### Outward shift of the neighbours, maximum shift of a host atom and maximum gap near the Fermi level for a set of sulfur vacancies

Each of the 12 sulfur vacancies in the table was calculated with PBE+D3(BJ) using VASP 6.6.1, and the columns give their outward shift of the neighbours, maximum shift of a host atom and maximum gap near the Fermi level.

```json
[
  {"crystal": "NbS2Cl2", "crystal structure": "C2/m", "defect": "S vacancy (site 2 of 2), cell of 29 atoms", "mean outward shift of neighbours (Å)": -0.9, "max. shift of a host atom (Å)": 0.9, "max. gap near the Fermi level (eV)": 1.268},
  {"crystal": "HfS2", "crystal structure": "CdI2 type", "defect": "S vacancy, +3% biaxial strain in the (0001) plane, cell of 26 atoms", "mean outward shift of neighbours (Å)": 0.3, "max. shift of a host atom (Å)": 0.3, "max. gap near the Fermi level (eV)": 1.223},
  {"crystal": "CeZrS2O2", "crystal structure": "R3m", "defect": "S vacancy (next to 3 Ce), cell of 23 atoms", "mean outward shift of neighbours (Å)": 0.0, "max. shift of a host atom (Å)": 0.0, "max. gap near the Fermi level (eV)": 0.946},
  {"crystal": "ZrHf3Se3S5", "crystal structure": "Pm", "defect": "S vacancy (site 4 of 5), cell of 35 atoms", "mean outward shift of neighbours (Å)": 0.3, "max. shift of a host atom (Å)": 0.4, "max. gap near the Fermi level (eV)": 0.724},
  {"crystal": "GaInS2", "crystal structure": "R3m", "defect": "S vacancy (next to 3 Ga), cell of 27 atoms", "mean outward shift of neighbours (Å)": -0.2, "max. shift of a host atom (Å)": 0.2, "max. gap near the Fermi level (eV)": 0.724},
  {"crystal": "PtSnSeS3", "crystal structure": "P3m1", "defect": "S vacancy (site 2 of 3), cell of 23 atoms", "mean outward shift of neighbours (Å)": 0.0, "max. shift of a host atom (Å)": 0.7, "max. gap near the Fermi level (eV)": 0.548},
  {"crystal": "Sb2S3", "crystal structure": "R-3m", "defect": "S vacancy (6-fold site), cell of 34 atoms", "mean outward shift of neighbours (Å)": -0.2, "max. shift of a host atom (Å)": 0.3, "max. gap near the Fermi level (eV)": 0.442},
  {"crystal": "Sn2SeS3", "crystal structure": "P3m1", "defect": "S vacancy (site 5 of 6), cell of 35 atoms", "mean outward shift of neighbours (Å)": 0.0, "max. shift of a host atom (Å)": 0.7, "max. gap near the Fermi level (eV)": 0.370},
  {"crystal": "W4SeS7", "crystal structure": "Cm", "defect": "S vacancy (site 3 of 7), cell of 23 atoms", "mean outward shift of neighbours (Å)": 0.0, "max. shift of a host atom (Å)": 0.1, "max. gap near the Fermi level (eV)": 0.370},
  {"crystal": "WMo3Se2S6", "crystal structure": "P3m1", "defect": "S vacancy (site 5 of 6), cell of 35 atoms", "mean outward shift of neighbours (Å)": 0.0, "max. shift of a host atom (Å)": 0.1, "max. gap near the Fermi level (eV)": 0.336},
  {"crystal": "ZrSnSe2S2", "crystal structure": "P3m1", "defect": "S vacancy (next to 3 Sn), cell of 23 atoms", "mean outward shift of neighbours (Å)": 0.0, "max. shift of a host atom (Å)": 0.7, "max. gap near the Fermi level (eV)": 0.301},
  {"crystal": "Ga3InSe3S", "crystal structure": "P3m1", "defect": "S vacancy, cell of 31 atoms", "mean outward shift of neighbours (Å)": -0.1, "max. shift of a host atom (Å)": 0.1, "max. gap near the Fermi level (eV)": 0.224}
]
```

The largest maximum gap near the Fermi level in the table belongs to the S vacancy in NbS2Cl2 (1.268 eV), the smallest to the S vacancy in Ga3InSe3S (0.224 eV). If the crystals are sorted by maximum gap near the Fermi level, their maximum shift of a host atom shows no clear pattern. Averaged over the 7 crystals that contain selenium, the maximum gap near the Fermi level is 0.410 eV. For the remaining crystals the mean is 0.921 eV.